### Table of density of states near the Fermi level and change in volume per atom for point defects in crystals that contain beryllium

Calculated quantities: density of states near the Fermi level and change in volume per atom. Set: 11 point defects in crystals that contain beryllium. Method: PBEsol. Program: VASP 6.6.1.

```
crystal	crystal structure	defect	DOS within 0.4 eV of the Fermi level (states/eV per atom)	change in volume (%)
BeAu	P2_13	6.25% In	0.135	1.301
BeGeAsP	R3m	25% S	0.148	-1.017
TaVBe2B2	P-6m2	W-doped, cell of 24 atoms	0.177	1.094
TiBe12	I4/mmm	Hf-doped, cell of 52 atoms	0.197	1.129
HfTi3Be4Si4	P2/m	Ta-doped, cell of 24 atoms	0.263	0.224
Be4NiSi	F-43m	Ge-doped, cell of 24 atoms	0.265	6.695
Be4GaRe	F-43m	Li-doped, cell of 48 atoms	0.465	-0.282
TaBe2	cubic Laves	Mo-doped, cell of 24 atoms	0.601	-1.158
BeCu3O4	P3m1	25% N	0.608	2.824
TiVBe4	F-43m	25% Zr	0.629	2.671
TiBeNi2	P4/mmm	12.5% W	0.635	0.038
```

No clear relation between change in volume per atom and density of states near the Fermi level is seen in this table. The largest change in volume per atom in the table belongs to Ge-doped Be4NiSi (6.695 %), the smallest to Mo-doped TaBe2 (−1.158 %).